### Films that contain lithium: ionisation energy, electron affinity and minimum direct gap

None of the values below were measured. The ionisation energy, electron affinity and minimum direct gap of these 10 films that contain lithium were calculated with PBE+D3 in CP2K. The atoms sit where a prior relaxation with PBE placed them.

```
crystal           crystal structure    film  ionisation energy (eV)  electron affinity (eV)  minimum direct gap (eV)
Na3Li3Sb2(11-20)               P3m1   7.6 Å                     3.4                     2.7                     0.67
LiCuO(110)                   I4/mmm  12.0 Å                     3.9                     2.4                     1.62
Li2O(111)              antifluorite  10.7 Å                     4.1                     0.8                     3.31
Li3P(11-20)                P6_3/mmc   6.3 Å                     4.2                     3.3                     0.92
LiGaAsI(11-20)                  R3m  10.4 Å                     5.0                     4.0                     1.04
Cs2LiCl3(110)                  Cmcm   8.4 Å                     5.2                     0.9                     4.33
LiMgH3(11-20)                   R3c   5.0 Å                     5.4                     2.2                     3.29
Li4SiGeS6(010)                   Cm   5.9 Å                     5.8                     3.4                     2.46
NaLiAl2S4(11-20)               P3m1   9.6 Å                     5.8                     3.6                     2.24
CsLiBr2(100)                 P4/nmm   7.8 Å                     5.8                     1.8                     4.02
```

Cs2LiCl3(110) tops the list for minimum direct gap with 4.33 eV, while Na3Li3Sb2(11-20) comes last with 0.67 eV. As a rule, the minimum direct gap falls as the electron affinity rises in this table. Not every pair fits. With an electron affinity of 3.6 eV, NaLiAl2S4(11-20) is ahead of Na3Li3Sb2(11-20) at 2.7 eV, but its minimum direct gap of 2.24 eV is larger than the 0.67 eV of Na3Li3Sb2(11-20).